## Crystals that contain tin: effective electron mass and band gap

Calculations with PBE+D3(BJ) in GPAW give the effective electron mass and band gap for the 6 crystals that contain tin in the table below. The atomic positions and cell shapes come from an earlier relaxation with PBE. We include the mean atomic mass for reference. It comes from the chemical formula, not from the calculations.

| crystal | structure | mean atomic mass (u) | electron mass (mₑ) | band gap (eV) |
|---|---|---|---|---|
| CdGe2SnO7 | C2 | 44.40 | 0.234 | 1.70 |
| SnSiO4 | C2 | 35.13 | 0.660 | 2.88 |
| CdSi2SnO7 | C2 | 36.30 | 0.358 | 2.61 |
| CdSiGeSnO7 | P1 | 40.35 | 0.292 | 2.12 |
| SnSiO4 | Cc | 35.13 | 0.747 | 2.80 |
| Si2GeSnO8 | Pm | 31.29 | 0.298 | 1.79 |

There is a tendency for the band gap and the effective electron mass to rise together: crystals with a larger band gap usually have a larger effective electron mass. SnSiO4 (C2) and SnSiO4 (Cc) go against this. Although SnSiO4 (C2) has the larger band gap of the two (2.88 eV and 2.80 eV), its effective electron mass of 0.660 mₑ is smaller than the 0.747 mₑ of SnSiO4 (Cc). The effective electron mass ranges from 0.234 mₑ for CdGe2SnO7 up to 0.747 mₑ for SnSiO4 (Cc). If we take the 3 crystals that contain germanium, their effective electron mass averages 0.275 mₑ. For the rest of the table the average is 0.588 mₑ. Measured band gaps are usually larger than those calculated with PBE+D3(BJ).